The table below gives the change in volume per atom and distance to the site's neighbours of 12 point defects in crystals that contain oxygen, calculated with PET-OMat-S in UPET.

```json
[
  {"crystal": "Ag5Pb2O6", "crystal structure": "P-31m", "defect": "16.7% Al", "change in volume (%)": -4.7, "mean distance to neighbours (Å)": 1.98},
  {"crystal": "BaTiO3", "crystal structure": "Amm2", "defect": "25% Ga", "change in volume (%)": -2.0, "mean distance to neighbours (Å)": 2.06},
  {"crystal": "In2O3", "crystal structure": "R-3c", "defect": "Fe-doped, cell of 40 atoms", "change in volume (%)": -1.4, "mean distance to neighbours (Å)": 2.10},
  {"crystal": "Li2MnO2", "crystal structure": "P-3m1", "defect": "16.7% N", "change in volume (%)": -1.0, "mean distance to neighbours (Å)": 2.10},
  {"crystal": "Ti3VO8", "crystal structure": "Pm", "defect": "Cl-doped, cell of 24 atoms", "change in volume (%)": -0.6, "mean distance to neighbours (Å)": 2.41},
  {"crystal": "ScTaO4", "crystal structure": "Cmmm", "defect": "W-doped, −3% biaxial strain in the (100) plane, cell of 24 atoms", "change in volume (%)": 0.0, "mean distance to neighbours (Å)": 1.98},
  {"crystal": "MgRh2O4", "crystal structure": "spinel", "defect": "Ir-doped, cell of 28 atoms", "change in volume (%)": 0.5, "mean distance to neighbours (Å)": 2.08},
  {"crystal": "BaSrZrTiO6", "crystal structure": "F-43m", "defect": "8.33% N", "change in volume (%)": 0.8, "mean distance to neighbours (Å)": 2.08},
  {"crystal": "Ba2ZrSnO6", "crystal structure": "P4/mmm", "defect": "16.7% N", "change in volume (%)": 1.9, "mean distance to neighbours (Å)": 2.13},
  {"crystal": "MgSnO3", "crystal structure": "R-3", "defect": "Cd-doped, cell of 40 atoms", "change in volume (%)": 2.1, "mean distance to neighbours (Å)": 2.31},
  {"crystal": "Fe2O3", "crystal structure": "R-3c", "defect": "8.33% P", "change in volume (%)": 6.4, "mean distance to neighbours (Å)": 2.42},
  {"crystal": "SrSnO3", "crystal structure": "Imma", "defect": "16.7% P", "change in volume (%)": 15.5, "mean distance to neighbours (Å)": 2.52}
]
```

Of all the crystals listed, SrSnO3 with 16.7% P has the largest change in volume per atom (15.5 %) and Ag5Pb2O6 with 16.7% Al the smallest (-4.7 %). As a rule, the crystals with a larger distance to the site's neighbours also have a larger change in volume per atom, though the rule is not strict. A counterexample is Fe-doped In2O3, which has a larger distance to the site's neighbours than W-doped ScTaO4 (2.10 Å against 1.98 Å) and still a change in volume per atom that is smaller (-1.4 % against 0.0 %). The same thing happens for Cl-doped Ti3VO8 and BaSrZrTiO6 with 8.33% N. Although Cl-doped Ti3VO8 has the larger distance to the site's neighbours of the two (2.41 Å compared with 2.08 Å), its change in volume per atom (-0.6 %) is smaller than that of BaSrZrTiO6 with 8.33% N (0.8 %). Averaged over the 3 crystals that contain tin, the change in volume per atom is 6.5 %, compared with -0.2 % for the remaining ones.